# A survey of ionisation energy and band gap in films that contain aluminium

Using VASP with HSEsol, the ionisation energy and band gap were calculated for 9 films that contain aluminium, and the results are gathered in the table. The structures used here come from a prior relaxation with r2SCAN.

| crystal | crystal structure | film | ionisation energy (eV) | band gap (eV) |
|---|---|---|---|---|
| Y2ScAlO6(11-20) | P-6m2 | 5.3 Å | 5.881 | 4.317 |
| AlBN2(11-20) | P3m1 | 8.6 Å | 6.004 | 3.939 |
| Al3In2P5(11-20) | R3m | 4.0 Å | 6.293 | 2.791 |
| AlInAs2(11-20) | P3m1 | 4.1 Å | 6.008 | 2.550 |
| Al3AsPN(11-20) | P3m1 | 7.3 Å | 5.770 | 2.054 |
| Al3As2P(11-20) | P3m1 | 9.9 Å | 5.957 | 1.523 |
| AlAs(110) | zinc blende | 14.1 Å | 5.836 | 1.490 |
| AlIn2As3(100) | I-4m2 | 10.5 Å | 5.417 | 1.355 |
| Al4InSb4P(100) | I-4 | 19.2 Å | 5.343 | 1.068 |

There is a general trend for the ionisation energy to be higher where the band gap is larger. Y2ScAlO6(11-20) does not fit this tendency: its band gap is larger than that of AlInAs2(11-20) (4.317 eV against 2.550 eV), yet its ionisation energy is lower (5.881 eV against 6.008 eV). Of all entries, Al3In2P5(11-20) shows the highest ionisation energy, 6.293 eV, and Al4InSb4P(100) the lowest, 5.343 eV.